Lattice parameter c, effective hole mass and formation energy of crystals of space group I-42d that contain selenium: calculated values

The following table presents the lattice parameter c, effective hole mass and formation energy of 8 crystals of space group I-42d that contain selenium, as calculated with HSE06 using VASP 6.6.1.

| crystal | c (Å) | hole mass (mₑ) | formation energy (eV/atom) |
|---|---|---|---|
| CuBSe2 | 9.578 | 0.39 | -0.25 |
| Ga2SiSe | 11.488 | 0.22 | -0.31 |
| Ga2GeSe | 11.633 | 0.15 | -0.35 |
| Al2GeSe | 11.586 | 0.51 | -0.43 |
| GaAgSe2 | 11.065 | 0.31 | -0.59 |
| NaGaSe2 | 9.829 | 0.53 | -0.99 |
| ScCuSe2 | 11.921 | 1.59 | -1.19 |
| NaAlSe2 | 9.769 | 0.62 | -1.19 |

In general, the effective hole mass tends to be smaller where the formation energy is higher. CuBSe2 and Ga2GeSe do not follow the tendency. The formation energy is -0.25 eV/atom for CuBSe2 and -0.35 eV/atom for Ga2GeSe, so higher for CuBSe2, while the effective hole mass of CuBSe2 (0.39 mₑ) is larger than that of Ga2GeSe (0.15 mₑ).